**Computed elastic constant C12, formation energy and elastic constant C11 of crystals that contain mercury**

The table below lists 13 crystals that contain mercury with their elastic constant C12, formation energy and elastic constant C11, all calculated with PET-OMat-S+D3(BJ) in UPET 0.3.1.

| crystal | structure | C12 (GPa) | formation energy (eV/atom) | C11 (GPa) |
|---|---|---|---|---|
| ZnHg2Se3 | I-4m2 | 29.3 | −0.3052 | 78.80 |
| KHgSb | P6_3/mmc | 30.1 | −0.3258 | 72.56 |
| Zn2HgTe3 | P3m1 | 30.7 | −0.2674 | 69.95 |
| HgTe | zinc blende | 35.2 | −0.0860 | 52.90 |
| Zn3HgTe4 | P3m1 | 35.4 | −0.2930 | 68.17 |
| InAgHg2Te4 | I-42m | 36.6 | −0.1414 | 51.08 |
| ZnHg2SeS2 | P3m1 | 39.3 | −0.3379 | 79.78 |
| CdHgAsBr | R3m | 42.0 | −0.2330 | 49.32 |
| Mg3HgSeS3 | P3m1 | 47.6 | −1.0964 | 77.19 |
| CdHgS2 | P3m1 | 50.4 | −0.4373 | 78.38 |
| Hg2BrN | R3m | 52.8 | 0.3769 | 60.11 |
| HgSnS3 | R-3 | 54.2 | −0.3895 | 113.14 |
| Lu2HgS4 | spinel | 61.9 | −1.6416 | 88.56 |

- Of all the crystals listed, HgSnS3 has the highest elastic constant C11 at 113.14 GPa, while CdHgAsBr has the lowest at 49.32 GPa.
- The elastic constant C11 and the formation energy mostly move in opposite directions here. A crystal with a higher elastic constant C11 usually has a lower formation energy.
- One exception is ZnHg2SeS2 compared with Mg3HgSeS3: ZnHg2SeS2 has the higher elastic constant C11 of the two (79.78 GPa against 77.19 GPa), yet its formation energy is higher (−0.3379 eV/atom against −1.0964 eV/atom).
- The 5 crystals that contain sulfur have a mean elastic constant C11 of 87.41 GPa, compared with 62.86 GPa for the others.